The table below lists the density of states near the Fermi level and Fermi velocity of 11 crystals of space group R-3m, calculated with PBE in CP2K 2026.2. All calculations start from structures previously relaxed with PBEsol. The mean atomic mass column needs no calculation, since it is fixed by the formula of each crystal.

```
crystal  DOS within 0.2 eV of the Fermi level (states/eV per atom)  mean Fermi velocity (×10⁵ m/s)  mean atomic mass (u)
Ti2CN                                                          0.3                            6.14                    30
Fe2NF                                                          0.7                            2.36                    36
Ti2N                                                           0.8                            3.07                    37
TiMoN2                                                         0.5                            5.34                    43
VMoN2                                                          0.8                            3.94                    44
Zr2CN                                                          0.2                            8.30                    52
ZrNbSi2                                                        0.5                            3.86                    60
Hf2CN                                                          0.2                            9.23                    96
InAlSb2                                                        0.6                            8.02                    96
AgSbTe2                                                        0.3                            7.11                   121
LuY                                                            1.4                            3.35                   132
```

Of all the crystals in the table, Hf2CN has the highest Fermi velocity (9.23 ×10⁵ m/s) and Fe2NF has the lowest Fermi velocity (2.36 ×10⁵ m/s). There is a general trend for the density of states near the Fermi level to fall as the Fermi velocity rises, although it does not hold for every crystal.

Compare InAlSb2 and Ti2CN. The Fermi velocity of InAlSb2 (8.02 ×10⁵ m/s) is higher than that of Ti2CN (6.14 ×10⁵ m/s), but the density of states near the Fermi level of InAlSb2 (0.6 states/eV per atom) is higher than that of Ti2CN (0.3 states/eV per atom). LuY and Fe2NF also go against the tendency: LuY has the higher Fermi velocity (3.35 ×10⁵ m/s against 2.36 ×10⁵ m/s), yet its density of states near the Fermi level is higher than that of Fe2NF (1.4 states/eV per atom against 0.7 states/eV per atom). If we split the table into crystals that contain carbon and those that do not, the 3 in the first group have a mean Fermi velocity of 7.89 ×10⁵ m/s and the rest a mean of 4.63 ×10⁵ m/s. Down the group, the Fermi velocity rises at each step: Ti2CN 6.14 ×10⁵ m/s, Zr2CN 8.30 ×10⁵ m/s, Hf2CN 9.23 ×10⁵ m/s.